We computed the distance to the site's neighbours and change in volume per atom of 6 point defects in crystals that contain titanium with PBE in VASP 6.6.1. The values are listed below.

```
crystal	crystal structure	defect	mean distance to neighbours (Å)	change in volume (%)
Ti4AlN3	P6_3/mmc	16.7% Ge	2.8949	-0.3
BaTiO3	P4mm	F-doped, −2.4% biaxial strain in the (001) plane, cell of 30 atoms	2.3541	-5.3
Hf7TiC4N4	Pmm2	W-doped, cell of 32 atoms	2.2553	-1.1
TiN	I4/mmm	Sn-doped, +2.25% biaxial strain in the (001) plane, cell of 32 atoms	2.1824	1.0
TiVO3	R-3	Hf-doped, cell of 40 atoms	2.0958	1.7
Zr2TiGeO8	Pmmm	N-doped, cell of 36 atoms	2.0877	0.8
```

At the two ends of the range in change in volume per atom are Hf-doped TiVO3, with 1.7 %, and F-doped BaTiO3, with −5.3 %. In most cases, a larger distance to the site's neighbours goes together with a smaller change in volume per atom. Ti4AlN3 with 16.7% Ge is an exception to this trend: its distance to the site's neighbours is larger than that of F-doped BaTiO3 (2.8949 Å against 2.3541 Å), yet its change in volume per atom is larger (−0.3 % against −5.3 %).